The table lists 14 crystals of space group P2_1/c with their Poisson's ratio, transverse speed of sound and shear modulus. Every value comes from my SevenNet-0 calculations in SevenNet.

| crystal | Poisson's ratio | transverse speed of sound (km/s) | shear modulus (GPa) |
|---|---|---|---|
| LuTaO4 | 0.222 | 2.4 | 52.92 |
| HfO2 | 0.272 | 3.0 | 90.59 |
| Na2CuSi2O6 | 0.281 | 2.6 | 20.31 |
| Y2TiNiO6 | 0.308 | 3.5 | 67.54 |
| HfZn2SiO6 | 0.310 | 3.7 | 95.97 |
| LuScAl2Se6 | 0.324 | 2.1 | 22.46 |
| BiSbO4 | 0.326 | 2.1 | 31.60 |
| Sr2HfNbO6 | 0.332 | 3.0 | 57.32 |
| TiTaO4 | 0.333 | 3.2 | 74.06 |
| CdGeN2 | 0.336 | 2.6 | 41.46 |
| MgCoTe4 | 0.352 | 1.7 | 18.10 |
| SrMgO4 | 0.361 | 2.4 | 22.56 |
| NbRuO4 | 0.372 | 3.1 | 65.72 |
| Ag2Te | 0.395 | 1.2 | 11.09 |

There is a loose tendency for crystals with a higher transverse speed of sound to have a higher shear modulus too. An exception I noticed is Na2CuSi2O6: its transverse speed of sound of 2.6 km/s is above the 2.1 km/s of BiSbO4, but its shear modulus, 20.31 GPa, is lower than the 31.60 GPa I get for BiSbO4. The 10 crystals that contain oxygen have a mean transverse speed of sound of 2.9 km/s. For the others it is 1.9 km/s. I get the highest transverse speed of sound for HfZn2SiO6 (3.7 km/s) and the lowest transverse speed of sound for Ag2Te (1.2 km/s).